Minimum direct gap and effective hole mass of crystals of three elements

Table 1 lists the minimum direct gap and effective hole mass of 16 crystals of three elements. I calculated all values with optB88-vdW in SIESTA.

| crystal | minimum direct gap (eV) | hole mass (mₑ) |
|---|---|---|
| Al3BiSb2 (I-4m2) | 0.62 | 0.097 |
| HfPtS4 (P2/m) | 0.85 | 0.583 |
| InTeI (P2_1/c) | 0.91 | 0.623 |
| GeSn3Se4 (Pm) | 1.01 | 0.376 |
| Sc2Ge2Se5 (P-3m1) | 1.04 | 0.510 |
| HgPbS2 (P3m1) | 1.11 | 0.678 |
| MgCdTe2 (P3m1) | 1.27 | 0.296 |
| SnCO4 (C2) | 1.61 | 2.733 |
| GeSnO2 (Cmc2_1) | 2.00 | 1.228 |
| ZrGeCl6 (P-31m) | 2.55 | 0.891 |
| Al2InN3 (P-3m1) | 2.60 | 0.760 |
| Mg6Se5S (R3) | 2.77 | 0.665 |
| K2MgI4 (I4/mmm) | 2.78 | 1.171 |
| LaIO (P4/nmm) | 3.18 | 0.695 |
| Na4Br3Cl (Pm-3m) | 4.51 | 1.066 |
| K2BrCl (C2/m) | 4.62 | 1.614 |

In this set, the minimum direct gap is largest for K2BrCl and smallest for Al3BiSb2, at 4.62 eV and 0.62 eV respectively. Crystals with a larger effective hole mass tend to have a larger minimum direct gap as well, although the trend is not strict. This does not hold for SnCO4 and LaIO. Although SnCO4 has the larger effective hole mass (2.733 mₑ against 0.695 mₑ), its minimum direct gap (1.61 eV) is smaller than that of LaIO (3.18 eV). With effective hole masses of 0.678 mₑ and 0.665 mₑ, HgPbS2 and Mg6Se5S are almost alike in this respect. Their minimum direct gaps, however, are distinctly different: 1.11 eV and 2.77 eV. I find a mean minimum direct gap of 3.89 eV for the 3 crystals that contain chlorine, and of 1.67 eV for the rest.